Computed maximum atomic spin moment and maximum gap near the Fermi level across point defects in crystals that contain oxygen

So far, 7 point defects in crystals that contain oxygen have been calculated with PBEsol in VASP, and their maximum atomic spin moment and maximum gap near the Fermi level are listed in the table.

| crystal | crystal structure | defect | max. spin moment of an atom (μB) | max. gap near the Fermi level (eV) |
|---|---|---|---|---|
| Mg3ZnS3O | Amm2 | Zn vacancy, cell of 31 atoms | 0.00 | 2.2 |
| BaO2 | I4/mmm | Ba vacancy, cell of 23 atoms | 0.16 | 2.2 |
| MgZn2O3 | Cm | Mg vacancy (site 1 of 2), cell of 35 atoms | 0.25 | 1.5 |
| MoO3 | – | 4.17% P, sheet | 0.33 | 0.6 |
| BaSrHf2O6 | Cmmm | 16.7% N | 0.47 | 2.4 |
| AlGaO3 | R-3 | 8.33% N | 0.51 | 2.7 |
| Al2CO | P-6m2 | Ti-doped, cell of 32 atoms | 0.59 | 1.6 |

Among these crystals, Ti-doped Al2CO has the largest maximum atomic spin moment (0.59 μB) and the Zn vacancy in Mg3ZnS3O the smallest (0.00 μB). Across these crystals, maximum atomic spin moment does not follow maximum gap near the Fermi level in any obvious way.